### A table of films with (001) faces with their electron affinity, ionisation energy and mean nearest-neighbour distance

Below are the electron affinity, ionisation energy and mean nearest-neighbour distance of 10 films with (001) faces. We calculated them with optB88-vdW, using CP2K 2026.2.

<table>
<tr><th>crystal</th><th>crystal structure</th><th>film</th><th>electron affinity (eV)</th><th>ionisation energy (eV)</th><th>mean nearest-neighbour distance (Å)</th></tr>
<tr><td>TlBr(001)</td><td>rock salt</td><td>13.5 Å</td><td>2.945</td><td>5.572</td><td>3.223</td></tr>
<tr><td>CsI3(001)</td><td>Pnma</td><td>10.1 Å</td><td>4.562</td><td>6.123</td><td>3.199</td></tr>
<tr><td>PbSe(001)</td><td>rock salt</td><td>15.5 Å</td><td>3.906</td><td>4.710</td><td>3.011</td></tr>
<tr><td>KVSe2(001)</td><td>C2/c</td><td>5.2 Å</td><td>3.819</td><td>4.250</td><td>2.562</td></tr>
<tr><td>HfO2(001)</td><td>P2_1/c</td><td>10.3 Å</td><td>3.618</td><td>7.343</td><td>2.005</td></tr>
<tr><td>ZrTiO4(001)</td><td>P2_12_12</td><td>11.4 Å</td><td>2.358</td><td>4.819</td><td>1.958</td></tr>
<tr><td>ZnWO4(001)</td><td>P2/c</td><td>7.4 Å</td><td>5.206</td><td>8.021</td><td>1.843</td></tr>
<tr><td>Ge5Se2O8(001)</td><td>–</td><td>9 Å, Se at the surface</td><td>5.333</td><td>6.450</td><td>1.829</td></tr>
<tr><td>Ge5S2O8(001)</td><td>–</td><td>9 Å, S at the surface</td><td>5.595</td><td>7.049</td><td>1.809</td></tr>
<tr><td>GeO2(001)</td><td>–</td><td>9 Å, O at the surface</td><td>6.171</td><td>8.179</td><td>1.738</td></tr>
</table>

Compare the mean nearest-neighbour distance with the electron affinity. In most cases the crystal whose mean nearest-neighbour distance is larger has the smaller electron affinity. CsI3(001) and ZrTiO4(001) break the pattern. With 3.199 Å against 1.958 Å, CsI3(001) has the larger mean nearest-neighbour distance. Its electron affinity of 4.562 eV is larger than the 2.358 eV of ZrTiO4(001). Of all the crystals here, TlBr(001) has the largest mean nearest-neighbour distance: 3.223 Å. At the other end sits GeO2(001), with 1.738 Å.